**Data set: bulk moduli of crystals of space group Fm-3m**

The unnamed code was used with LDA to calculate the bulk moduli of the 12 crystals of space group Fm-3m tabulated below. Mean atomic mass depends only on the formula, so it is listed as given rather than computed.

```
crystal  mean atomic mass (u)  bulk modulus (GPa)
Re                      186.2                 403
GeTe                    100.1                  60
WC                       97.9                 406
SeS                      55.5                  94
Mg                       24.3                  39
Zn                       65.4                 100
InAs                     94.9                  77
PtSn2                   144.2                 114
CdS                      72.2                  93
Y                        88.9                  46
ZrS                      61.6                 157
LaBi                    173.9                  56
```

At 406 GPa, the bulk modulus of WC is the highest in the table, whereas that of Mg, at 39 GPa, is the lowest. Across these entries, bulk modulus does not follow mean atomic mass in any obvious way.